Calculations with PET-OMat-S in UPET 0.3.1 yield the elastic constant C44 and elastic constant C11 of the 15 crystals of two elements in the table.

| crystal | C44 (GPa) | C11 (GPa) |
|---|---|---|
| Cs2S (antifluorite) | 4 | 25.71 |
| YF3 (ReO3 type) | 9 | 191.63 |
| GeSb (rock salt) | 10 | 125.51 |
| CaSn3 (Cu3Au type) | 21 | 51.66 |
| Al7Pb (P4/mmm) | 21 | 70.80 |
| SiSn (P-6m2) | 29 | 102.75 |
| NbAl12 (Im-3) | 34 | 131.38 |
| Fe2Te3 (P-31c) | 44 | 140.75 |
| Lu5Sn3 (P6_3/mcm) | 46 | 146.19 |
| ScRh (CsCl type) | 54 | 256.71 |
| Co3Cu (P-3m1) | 62 | 283.93 |
| Ti3Sn (Cu3Au type) | 64 | 101.95 |
| Cr4N3 (I4/mmm) | 81 | 423.78 |
| MnW3 (R-3m) | 114 | 411.91 |
| BeNi (CsCl type) | 141 | 240.91 |

A higher elastic constant C11 mostly goes with a higher elastic constant C44. A counterexample is YF3, whose elastic constant C11 of 191.63 GPa is higher than the 101.95 GPa of Ti3Sn, while its elastic constant C44, 9 GPa, is lower than the 64 GPa found for Ti3Sn.